### Results for crystals of three elements: mean nearest-neighbour distance, minimum optical phonon frequency, degree of spin polarisation near the Fermi level and maximum zone-centre phonon frequency without LO shift

Listed below are the calculated mean nearest-neighbour distance, minimum optical phonon frequency, degree of spin polarisation near the Fermi level and maximum zone-centre phonon frequency without LO shift of 6 crystals of three elements. All values come from LDA calculations carried out in SIESTA.

| crystal | mean nearest-neighbour distance (Å) | min. optical phonon at Γ (cm⁻¹) | degree of spin polarisation (%) | max. phonon at Γ, no LO shift (cm⁻¹) |
|---|---|---|---|---|
| TiSnH6 (Fm-3m) | 1.86 | -359 | 80.21 | 1674 |
| FeNiPt2 (P2/m) | 2.60 | 73 | 59.20 | 266 |
| Co2NiSn (P4/mmm) | 2.57 | 130 | 63.02 | 293 |
| Fe2CoPd (P4/mmm) | 2.53 | 136 | 44.23 | 288 |
| FeOs2Sn (Heusler) | 2.67 | 138 | 8.97 | 227 |
| Al2CoPt (Heusler) | 2.54 | 159 | 28.30 | 349 |

Crystals with a higher minimum optical phonon frequency tend to have a lower degree of spin polarisation near the Fermi level. The tendency does not hold for every pair. For Co2NiSn, the minimum optical phonon frequency is higher than for FeNiPt2 (130 cm⁻¹ and 73 cm⁻¹), but the degree of spin polarisation near the Fermi level is higher (63.02 % and 59.20 %). For Fe2CoPd and FeOs2Sn, the minimum optical phonon frequency is nearly equal (136 cm⁻¹ and 138 cm⁻¹), while the degree of spin polarisation near the Fermi level differs markedly (44.23 % and 8.97 %).

Where the table gives a negative phonon frequency, the frequency is in fact imaginary. This means the structure cannot be regarded as stable in this form.